Table of band gaps for crystals of space group Cm that contain nitrogen

Below, the band gaps are listed for 16 crystals of space group Cm that contain nitrogen. These values were obtained from calculations with RPBE in SIESTA. The calculations were done on structures that had previously been relaxed with PBE. Unlike the other columns, the mean atomic mass follows from the formula and not from the calculations.

| crystal | band gap (eV) | mean atomic mass (u) |
|---|---|---|
| SiGeN2O | 3.752 | 28.9 |
| YSc4Al2InN8 | 2.280 | 34.3 |
| YAl2Ga4InN8 | 1.780 | 40.5 |
| Al2B2PN3 | 1.756 | 18.6 |
| HfSiGeN4 | 1.565 | 47.9 |
| YAl2In2N5 | 1.331 | 44.3 |
| Al2Ga2P3N | 1.078 | 37.5 |
| Al2Ga2AsP2N | 1.040 | 43.0 |
| B8PN7 | 0.895 | 13.5 |
| Al2Ga2As2PN | 0.528 | 48.5 |
| Al4Ga4As5PN2 | 0.522 | 51.3 |
| Al2Ga2As3N | 0.492 | 54.0 |
| Zr2Hf3TiN6 | 0.000 | 70.8 |
| YAl2InAs4N8 | 0.000 | 41.8 |
| Cr2WMoN4 | 0.000 | 55.0 |
| Zr2Hf4C3N3 | 0.000 | 81.2 |

A tendency can be seen for the mean atomic mass to be lower where the band gap is larger. An exception is seen with YAl2Ga4InN8 and B8PN7: YAl2Ga4InN8 has the larger band gap (1.780 eV against 0.895 eV), yet its mean atomic mass (40.5 u) is higher than that of B8PN7 (13.5 u).

Whether all of these crystals can actually be made is not shown by such calculations, and some exist only on paper.